This table lists the minimum direct gaps of 12 crystals that contain arsenic, calculated with AM05 in SIESTA. Before these calculations, all structures had been relaxed with PBE. No calculation is needed for the mean atomic mass, since the formula fixes it.

| crystal | mean atomic mass (u) | minimum direct gap (eV) |
|---|---|---|
| BaGa2As2 (P2_1/c) | 85.32 | 1.35 |
| AlInAs2 (R3m) | 72.91 | 0.44 |
| AlGa4As5 (Cm) | 68.05 | 0.48 |
| Ga3AlAs4 (Cm) | 66.98 | 0.51 |
| LaAsS3 (P2_1/m) | 62.00 | 1.24 |
| Al4GaAs5 (I-4) | 55.23 | 1.54 |
| Al5GaAs6 (P31m) | 54.51 | 1.44 |
| Al2GaAs2P (Imm2) | 50.75 | 1.62 |
| Li6LaYAs4 (P2/m) | 47.43 | 0.70 |
| B3SbAsP (P3m1) | 43.35 | 1.47 |
| LiBeAs (P4/nmm) | 30.29 | 1.36 |
| Li3AlMo2As2O14 (P-1) | 27.89 | 2.68 |

In most cases, the crystals with a larger minimum direct gap show a lower mean atomic mass. Compare BaGa2As2 with Ga3AlAs4. Although the minimum direct gap of BaGa2As2 is larger (1.35 eV against 0.51 eV), its mean atomic mass is higher, at 85.32 u against 66.98 u. Al4GaAs5 breaks the pattern too when set against Li6LaYAs4. Its minimum direct gap is larger (1.54 eV compared with 0.70 eV), but the mean atomic mass of Al4GaAs5 (55.23 u) is higher than that of Li6LaYAs4 (47.43 u). BaGa2As2 and LiBeAs nearly match in minimum direct gap (1.35 eV and 1.36 eV), while their values of mean atomic mass, 85.32 u and 30.29 u, are clearly apart.